Results for films with (110) faces that contain tungsten: surface energy, work function and mean nearest-neighbour distance

The following table contains 8 films with (110) faces that contain tungsten. For each, the surface energy, work function and mean nearest-neighbour distance were computed with PBEsol in VASP 6.6.1.

```
crystal     crystal structure    film  surface energy (J/m²)  work function (eV)  mean nearest-neighbour distance (Å)
W3Mo4(110)               C2/m  12.9 Å                  3.478               4.460                                 2.63
TaW3(110)               Fm-3m   4.5 Å                  3.310               4.624                                 2.61
AgW4(110)              I4/mmm   6.8 Å                  2.762               5.036                                 2.64
TiV2W(110)            Heusler   4.3 Å                  2.586               4.488                                 2.47
WSi2(110)              I4/mmm  13.6 Å                  2.551               4.410                                 2.54
VWSi4(110)               C2/m  11.7 Å                  2.542               5.002                                 2.52
WP(110)                I4_1md   5.7 Å                  2.192               4.732                                 2.38
TaWO4(110)             I4_1md   7.4 Å                  1.496               4.856                                 1.95
```

No crystal in the table exceeds the mean nearest-neighbour distance of AgW4(110), which is 2.64 Å, and none falls below that of TaWO4(110), which is 1.95 Å. There is a general tendency for the surface energy to be higher in crystals with a larger mean nearest-neighbour distance. The tendency does not hold for AgW4(110) and W3Mo4(110): with 2.64 Å the mean nearest-neighbour distance of AgW4(110) is larger than the 2.63 Å of W3Mo4(110), while the surface energy of AgW4(110), 2.762 J/m², is lower than that of W3Mo4(110), 3.478 J/m².